I calculated the band gap, volume per atom and effective hole mass of 7 crystals of three elements with MS2, using VASP, and collect the results in the table below.

| crystal | band gap (eV) | volume per atom (Å³) | hole mass (mₑ) |
|---|---|---|---|
| CaP2C (R-3m) | 0.934 | 27.1 | 0.30 |
| MgWN2 (P6_3/mmc) | 1.204 | 9.6 | 0.38 |
| MgPbSe2 (P6_3mc) | 1.356 | 31.8 | 0.56 |
| TiGeO3 (Amm2) | 1.925 | 12.0 | 0.67 |
| CaMg2N2 (P-3m1) | 2.410 | 13.0 | 0.48 |
| Hf3Si3N8 (R3) | 2.983 | 11.5 | 1.57 |
| HfGeO4 (I4_1/amd) | 4.737 | 11.4 | 2.38 |

The effective hole mass ranges from 0.30 mₑ for CaP2C to 2.38 mₑ for HfGeO4. As a rule, though not without exception, a crystal with a larger effective hole mass also has a larger band gap here.

This does not hold for MgPbSe2 and CaMg2N2. Although MgPbSe2 has the larger effective hole mass (0.56 mₑ against 0.48 mₑ), its band gap (1.356 eV) is smaller than that of CaMg2N2 (2.410 eV). The mean effective hole mass is 0.47 mₑ among the 3 crystals that contain magnesium and 1.23 mₑ among those that do not.